## Values of band gaps in crystals that contain sulfur

We computed the band gaps of 9 crystals that contain sulfur at the r2SCAN level in GPAW 26.7.0, and the table gathers the values. We include the mean atomic mass for reference. It is obtained from the formula, not computed.

```
crystal       structure  mean atomic mass (u)  band gap (eV)
ZrSeS              Imma                    67           0.36
CdPbSeS          P4/mmm                   108           0.00
NaLiS          P6_3/mmc                    21           3.83
In2TeS             Ima2                    97           0.16
Zn4CdSe4S          Imm2                    72           1.75
Hg3TeSeS           Imm2                   140           0.00
SrBi2S6           P-31m                    78           0.26
CdAg2SnSe2S2       Aem2                    84           0.00
MgCd2S3            Imm2                    58           2.22
```

The 5 crystals that contain selenium have a mean band gap of 0.42 eV, compared with 1.62 eV for the rest. As a rule, though not a strict one, the band gap decreases as the mean atomic mass increases. The trend does not hold for In2TeS and CdAg2SnSe2S2. Although the mean atomic mass of In2TeS is higher (97 u versus 84 u), its band gap (0.16 eV) is larger than that of CdAg2SnSe2S2 (0.00 eV).

It should be kept in mind that calculations like these do not show whether each of these crystals can be made, and some have so far existed only on paper.